Table of minimum direct gap, volume per atom, density and formation energy for crystals of space group Fm-3m

Below are the minimum direct gap, volume per atom, density and formation energy of 19 crystals of space group Fm-3m. Every value was computed with PBE using Quantum ESPRESSO.

| crystal | minimum direct gap (eV) | volume per atom (Å³) | density (g/cm³) | formation energy (eV/atom) |
|---|---|---|---|---|
| K2PtCl6 | 1.775 | 27.6 | 3.247 | −1.26 |
| K3Bi | 0.177 | 40.8 | 3.324 | −0.36 |
| Cs2ScAgCl6 | 3.362 | 29.7 | 3.530 | −1.84 |
| Na2YAuBr6 | 2.122 | 35.2 | 3.831 | −1.27 |
| Cs2NiF6 | 1.838 | 20.9 | 3.868 | −2.24 |
| Cs2YAuCl6 | 2.441 | 31.8 | 3.985 | −1.77 |
| Cs2InTlF6 | 4.622 | 22.3 | 5.210 | −2.54 |
| BaSrZr2O6 | 3.247 | 14.8 | 5.631 | −3.27 |
| Sr2NbGaO6 | 3.350 | 12.6 | 5.697 | −2.68 |
| Ca2HfSnO6 | 3.553 | 13.6 | 5.759 | −2.66 |
| Sr2ZrHfO6 | 3.558 | 14.4 | 6.233 | −3.30 |
| Y2AlBiO6 | 1.741 | 13.5 | 6.268 | −2.13 |
| Ba2TiSnO6 | 2.705 | 13.8 | 6.468 | −2.60 |
| Sr2HfGeO6 | 4.223 | 12.7 | 6.831 | −2.80 |
| ZrTiPb2O6 | 2.534 | 13.5 | 7.986 | −2.34 |
| MgMoPb2O6 | 1.855 | 12.9 | 8.094 | −1.80 |
| ScPb2SbO6 | 2.674 | 13.7 | 8.183 | −1.81 |
| ScTaPb2O6 | 2.620 | 13.8 | 8.890 | −2.35 |
| TaPb2BiO6 | 1.069 | 15.8 | 9.433 | −1.59 |

Of all the entries, TaPb2BiO6 comes out with the highest density (9.433 g/cm³) and K2PtCl6 with the lowest density (3.247 g/cm³). The volume per atom and the density run roughly against each other in this table, in that a larger volume per atom usually comes with a lower density. This does not hold for TaPb2BiO6 and Sr2NbGaO6. The volume per atom of TaPb2BiO6 is larger (15.8 Å³ against 12.6 Å³), but its density of 9.433 g/cm³ is higher than the 5.697 g/cm³ of Sr2NbGaO6. TaPb2BiO6 is denser than Sr2NbGaO6 despite having more volume per atom. This is because its atoms are heavier on average: 90.0 u against 43.4 u. The 5 crystals that contain lead have a mean density of 8.517 g/cm³, compared with 4.992 g/cm³ for the rest.